### Computed shear modulus and mean nearest-neighbour distance of crystals of space group P6_3/mmc

Using Quantum ESPRESSO and PBEsol, we determined the shear modulus and mean nearest-neighbour distance of 6 crystals of space group P6_3/mmc. The table summarizes these results.

```json
[
  {"crystal": "MgF2", "shear modulus (GPa)": 27.9, "mean nearest-neighbour distance (Å)": 1.92},
  {"crystal": "ScAgO2", "shear modulus (GPa)": 39.9, "mean nearest-neighbour distance (Å)": 2.07},
  {"crystal": "NaNbO2", "shear modulus (GPa)": 93.2, "mean nearest-neighbour distance (Å)": 2.20},
  {"crystal": "MgCl2", "shear modulus (GPa)": 10.8, "mean nearest-neighbour distance (Å)": 2.42},
  {"crystal": "ZrAs", "shear modulus (GPa)": 70.6, "mean nearest-neighbour distance (Å)": 2.68},
  {"crystal": "KHgAs", "shear modulus (GPa)": 17.0, "mean nearest-neighbour distance (Å)": 2.94}
]
```

Among these crystals, the mean nearest-neighbour distance was largest for KHgAs, with 2.94 Å, and smallest for MgF2, with 1.92 Å. The shear modulus and the mean nearest-neighbour distance did not follow each other in any evident way.